# Computed band gap and maximum zone-centre phonon frequency without LO shift: crystals of space group P4mm that contain oxygen

Each row of the table below is one of 12 crystals of space group P4mm that contain oxygen. The columns give the band gap and maximum zone-centre phonon frequency without LO shift, which we calculated with PBEsol in VASP.

| crystal | band gap (eV) | max. phonon at Γ, no LO shift (cm⁻¹) |
|---|---|---|
| AgBiO2 | 0.0 | 373 |
| CrMoO6 | 0.0 | 1048 |
| TiPbTeO2 | 0.3 | 419 |
| TiPbSO2 | 0.9 | 461 |
| CaZrPb2O6 | 1.0 | 713 |
| CaHfPb2O6 | 1.0 | 724 |
| ScBiO3 | 1.3 | 606 |
| SrCaTiSnO6 | 1.7 | 777 |
| SrTiSnPbO6 | 1.7 | 745 |
| SrMgTi2O6 | 2.2 | 798 |
| HfPbO3 | 2.2 | 568 |
| CaZrO3 | 3.4 | 595 |

Sorting the crystals by band gap did not put the maximum zone-centre phonon frequency without LO shift in any clear order.